### The shear modulus and volume per atom of crystals that contain selenium

For 9 crystals that contain selenium, the table gives the shear modulus and volume per atom as PBE+D3(BJ) calculations in VASP yield them.

| crystal | shear modulus (GPa) | volume per atom (Å³) |
|---|---|---|
| W2Mo2SeS7 (P3m1) | 47.2 | 17.63 |
| Mo2SeS3 (P3m1) | 44.9 | 17.84 |
| HfSe2 (P2_1/c) | 38.5 | 22.25 |
| HfTiSe3S (P3m1) | 28.1 | 21.77 |
| Hf4TeSe6S (P3m1) | 24.9 | 24.34 |
| Sb4Te3Se3 (P2/m) | 24.9 | 28.87 |
| TiSnSe4 (P3m1) | 19.0 | 23.53 |
| ZrSe2 (P6_3/mmc) | 15.2 | 24.42 |
| SeS2 (C2) | 11.5 | 23.71 |

The table shows a tendency for the shear modulus to decrease as the volume per atom increases. Sb4Te3Se3 and SeS2 run against this trend: Sb4Te3Se3 has the larger volume per atom (28.87 Å³ against 23.71 Å³), yet its shear modulus is higher, 24.9 GPa against 11.5 GPa. The shear modulus ranges from 11.5 GPa for SeS2 to 47.2 GPa for W2Mo2SeS7.